**Crystals that contain lead and their effective hole mass and volume per atom**

This table presents the effective hole mass and volume per atom of 9 crystals that contain lead. The values were computed with HSE06 using VASP 6.6.1. Unlike the other columns, the mean atomic mass is determined by the formula alone and was not calculated.

| crystal | structure | hole mass (mₑ) | mean atomic mass (u) | volume per atom (Å³) |
|---|---|---|---|---|
| ZnPbP2 | I-42d | 0.104 | 84 | 23.9 |
| Hg3PbSe4 | P-43m | 1.326 | 141 | 32.1 |
| CsRbPb2Br6 | P4/mmm | 0.172 | 111 | 42.2 |
| PbSe | rock salt | 0.134 | 143 | 29.4 |
| Cs3RbPb4Br12 | Im-3m | 0.173 | 114 | 42.3 |
| RbPbBr3 | cubic perovskite | 0.169 | 106 | 41.9 |
| Zn2GePbP4 | I-4 | 0.179 | 67 | 21.9 |
| PbTe | rock salt | 0.121 | 167 | 34.6 |
| HgPbSeS | P3m1 | 0.585 | 130 | 32.4 |

The extremes of the effective hole mass in this set are Hg3PbSe4, at 1.326 mₑ, and ZnPbP2, at 0.104 mₑ, the former being the largest and the latter the smallest. Within this set, the effective hole mass does not follow the volume per atom in any recognizable way. Averaged over the 3 crystals that contain selenium, the effective hole mass is 0.682 mₑ. For the remaining crystals the average is 0.153 mₑ.